The following table gives the change in volume per atom and distance to the site's neighbours of 14 point defects in crystals that contain phosphorus, as calculated with CHGNet 0.3.0 in the chgnet package.

```
crystal	crystal structure	defect	change in volume (%)	mean distance to neighbours (Å)
MnP4	P-1	16.7% Fe	-0.5	2.240
AlGa2In3P6	Cm	C-doped, cell of 36 atoms	-2.1	2.161
AlGa2Sb2P	P3m1	Se-doped, cell of 24 atoms	-1.3	2.624
Ta2VWP4	P3m1	6.25% Se	0.8	2.595
TaNbAsP	Imm2	Hf-doped, cell of 36 atoms	0.7	2.647
Ga2In2As3P	R3m	16.7% Ge	-0.4	2.609
AlGa2P3	I-4m2	10% Mg	1.0	2.521
MnP2O6	P-31m	Cl-doped, cell of 27 atoms	6.6	2.295
Nb4P3C	P3m1	16.7% S	0.0	2.657
MoP	WC type	25% S	-1.0	2.466
NbPO5	P4/nmm	Zr-doped, cell of 28 atoms	1.5	2.050
In5As2P3	Cm	25% Si	-1.0	2.546
GaInAsP	R3m	Si-doped, cell of 28 atoms	-0.3	2.340
AlP	wurtzite	5.56% Sn	0.5	2.564
```

The largest distance to the site's neighbours in the table was found for Nb4P3C with 16.7% S (2.657 Å), the smallest for Zr-doped NbPO5 (2.050 Å). No clear relation between the distance to the site's neighbours and the change in volume per atom was evident in this table.